Calculated values (PBEsol, the unnamed code) of the distance to the site's neighbours and change in volume per atom are tabulated for 9 point defects in crystals that contain silicon.

```
crystal,crystal structure,defect,mean distance to neighbours (Å),change in volume (%)
Y5Si3,P6_3/mcm,"Sb-doped, cell of 32 atoms",3.23,0.92
Nb4SiC3,P6_3/mmc,4.17% Hf,2.22,0.49
SiC,R3m,3.12% O,2.05,0.11
Cu2HgSiTe4,I-42m,"Ge-doped, cell of 40 atoms",2.65,0.77
Si11Ge3,Cm,"P-doped, cell of 28 atoms",2.34,-0.92
Si7Ge,Pm,"As-doped, cell of 32 atoms",2.44,0.38
NbPt2Si3,Pmc2_1,"Ta-doped, cell of 24 atoms",2.71,-0.04
CdCuAgSiTe4,I-4,"Au-doped, cell of 40 atoms",2.72,-0.93
Si7Sn3,R3m,"Ga-doped, cell of 40 atoms",2.40,-1.35
```

No tendency linking the distance to the site's neighbours to the change in volume per atom can be made out from these values. Sb-doped Y5Si3 has the largest distance to the site's neighbours (3.23 Å) and SiC with 3.12% O the smallest distance to the site's neighbours (2.05 Å).